We report the elastic constant C33, minimum optical phonon frequency and elastic constant C11 of 13 crystals that contain bismuth, calculated at the PBE+D3(BJ) level with CP2K.

```
crystal      structure  C33 (GPa)  min. optical phonon at Γ (cm⁻¹)  C11 (GPa)
Cd2BiCl            R3m       15.6                            12.36       39.4
BaBiSe2Br         I4mm       32.6                            17.80       47.4
BaBiS2Br          I4mm       33.1                            20.77       53.4
Ga2In2Bi3As        R3m       77.9                            25.04       62.9
AlInBi2           P3m1       78.1                            18.84       63.3
Ag2Bi3           P-3m1       75.7                            46.32       73.9
CdSnBiP            R3m       65.2                            34.81       77.1
BiSbTe3            R3m       51.6                            49.67       79.7
BiSb               R3m       48.0                            87.88       93.1
BiSbSe3            R3m       49.3                            52.16       93.8
BiSbS3             R3m       47.1                            55.01      102.3
RbBiO2            R-3m      113.4                            38.02      133.3
KBiO2             R-3m      108.3                            60.88      140.8
```

Minimum optical phonon frequencies range from 12.36 cm⁻¹ for Cd2BiCl to 87.88 cm⁻¹ for BiSb. Where the minimum optical phonon frequency is higher, the elastic constant C11 is usually higher too. An exception is BiSb, whose minimum optical phonon frequency of 87.88 cm⁻¹ exceeds that of RbBiO2 (38.02 cm⁻¹), yet whose elastic constant C11 (93.1 GPa) is lower than that of RbBiO2 (133.3 GPa). Among the 4 crystals that contain antimony, the mean minimum optical phonon frequency is 61.18 cm⁻¹. For all others it is 30.54 cm⁻¹.